Oxygen vacancies in crystals that contain oxygen, calculated defect formation energy and gap between filled and empty levels

Calculated with PBEsol in VASP: defect formation energy and gap between filled and empty levels for 11 oxygen vacancies in crystals that contain oxygen.

| crystal | crystal structure | defect | defect formation energy (eV) | gap between filled and empty levels (eV) |
|---|---|---|---|---|
| Mg4ZnCdO6 | Cm | O vacancy (next to 1 Cd and 3 Mg), cell of 35 atoms | 4.5 | 1.8 |
| ZnSiO3 | C2/m | O vacancy (next to 3 Si and 1 Zn), cell of 29 atoms | 5.7 | 2.5 |
| Mg2AlInP2O10 | P2_1 | O vacancy (site 7 of 10), cell of 31 atoms | 3.9 | 2.7 |
| HfSnO4 | Cmmm | O vacancy (next to 2 Hf and 1 Sn), −0.75% biaxial strain in the (001) plane, cell of 23 atoms | 4.8 | 2.2 |
| MgGa2O4 | R3m | O vacancy (site 2 of 4), cell of 27 atoms | 5.4 | 1.2 |
| Cd2SnO4 | Pbam | O vacancy (4-fold site), cell of 27 atoms | 3.8 | 0.1 |
| SrTiGeO5 | P2_1/c | O vacancy (site 3 of 5), cell of 31 atoms | 3.6 | 2.2 |
| Zr2HfTiO8 | I-4 | O vacancy (4-fold site), cell of 23 atoms | 5.7 | 0.5 |
| ZrHfTi2O8 | Pm | O vacancy (site 1 of 8), cell of 23 atoms | 5.0 | 0.2 |
| MgZn2O3 | I-4m2 | O vacancy (next to 4 Zn), −2.4% biaxial strain in the (001) plane, cell of 29 atoms | 3.7 | 2.3 |
| MgZnO2 | R-3m | O vacancy, −3% biaxial strain in the (0001) plane, cell of 27 atoms | 5.1 | 2.7 |

Mean gap between filled and empty levels: 2.3 eV for the 4 crystals that contain zinc, 1.3 eV for the others. Here gap between filled and empty levels says little about defect formation energy.